Manganese-doped crystals that contain cobalt: substitution energy and maximum atomic spin moment

Listed are 6 manganese-doped crystals that contain cobalt with their substitution energy and maximum atomic spin moment, as calculated with PBEsol in Quantum ESPRESSO 7.5.

| crystal | crystal structure | defect | substitution energy (eV) | max. spin moment of an atom (μB) |
|---|---|---|---|---|
| CoSi2 | fluorite | Mn-doped, cell of 24 atoms | 1.4 | 1.01 |
| Al4CoNiRu2 | R-3m | Mn-doped, cell of 32 atoms | 1.3 | 0.00 |
| Co3Mo | P6_3/mmc | Mn-doped, cell of 24 atoms | 0.9 | 1.84 |
| Fe5Co3 | Im-3m | Mn-doped, cell of 32 atoms | 0.6 | 2.70 |
| AlCoCu | half-Heusler | Mn-doped, cell of 24 atoms | −0.1 | 1.06 |
| CrCo2Si | Heusler | Mn-doped, cell of 32 atoms | −0.5 | 2.84 |

Mn-doped CrCo2Si has the largest maximum atomic spin moment in the table, at 2.84 μB, and Mn-doped Al4CoNiRu2 the smallest, at 0.00 μB. Crystals with a larger maximum atomic spin moment generally have a lower substitution energy. The tendency does not hold for Mn-doped CoSi2 and Mn-doped Al4CoNiRu2: the maximum atomic spin moment of Mn-doped CoSi2 is larger (1.01 μB against 0.00 μB), while its substitution energy is higher (1.4 eV against 1.3 eV). All defects are neutral. Their energies are given for atoms exchanged with the pure elements.